Calculated lattice parameter a, formation energy and maximum atomic spin moment for crystals of space group Pmmm

The table lists the lattice parameter a, formation energy and maximum atomic spin moment of 12 crystals of space group Pmmm, calculated with r2SCAN in VASP 6.6.1.

```
crystal,a (Å),formation energy (eV/atom),max. spin moment of an atom (μB)
CoPdPtW,3.7541,0.1162,1.68
Co2NiPt,2.5934,-0.0833,2.03
FeCoPdPt,3.7035,-0.2087,3.33
Fe2NiPt,2.6620,-0.2184,3.08
MnCoPdPt,3.6442,-0.3295,3.99
Nb3VO8,3.0126,-2.8117,2.01
TaVO4,3.0278,-2.8354,1.81
TiTaNb2O8,2.9663,-2.9597,0.47
HfTi2MoO8,3.1015,-3.1124,1.68
Ti2TaNbO8,3.0193,-3.1245,0.47
Hf2TiWO8,3.1564,-3.2173,1.38
HfTi2TaO8,3.0763,-3.3503,0.48
```

The mean maximum atomic spin moment is 0.90 μB among the 5 crystals that contain titanium and 2.56 μB among the rest. The maximum atomic spin moment mostly increases together with the formation energy. CoPdPtW departs from this trend. Its formation energy is higher than that of MnCoPdPt (0.1162 eV/atom against -0.3295 eV/atom), yet its maximum atomic spin moment is smaller (1.68 μB against 3.99 μB).